### Calculated density and volume per atom for crystals of two elements

In this section we look at 12 crystals of two elements, whose density and volume per atom were calculated with PET-MAD-S 1.6 in UPET and are given in the table below. The mean atomic mass in the table is not a result of the calculations but follows directly from the formula.

| crystal | structure | density (g/cm³) | volume per atom (Å³) | mean atomic mass (u) |
|---|---|---|---|---|
| YGa3 | Cu3Au type | 6.410 | 19.30 | 74.5 |
| Si5C3 | Pm | 2.911 | 12.58 | 22.1 |
| AlAg | R-3m | 6.791 | 16.49 | 67.4 |
| Ag3Sb | Pmmn | 9.579 | 19.30 | 111.3 |
| Ge3Sn | Fm-3m | 6.749 | 20.70 | 84.1 |
| In2Te3 | P6_1 | 5.555 | 36.61 | 122.5 |
| HfP | P6_3/mmc | 9.702 | 17.92 | 104.7 |
| BiTe | rock salt | 8.300 | 33.67 | 168.3 |
| CaTl | CsCl type | 7.104 | 28.57 | 122.2 |
| RhBi | NiAs type | 12.219 | 21.19 | 155.9 |
| SiGe3 | P-3m1 | 4.616 | 22.12 | 61.5 |
| AlAg | Pbcm | 6.832 | 16.39 | 67.4 |

- The volume per atom is largest for In2Te3, where it reaches 36.61 Å³, and smallest for Si5C3, where it comes to 12.58 Å³.
- We can see a general tendency here: where the volume per atom is larger, the mean atomic mass is mostly higher as well.
- Looking closely, SiGe3 and HfP do not fit the pattern. The volume per atom is 22.12 Å³ for SiGe3 and 17.92 Å³ for HfP, while the mean atomic mass is 61.5 u for SiGe3 and 104.7 u for HfP, so the mean atomic mass of SiGe3 is lower.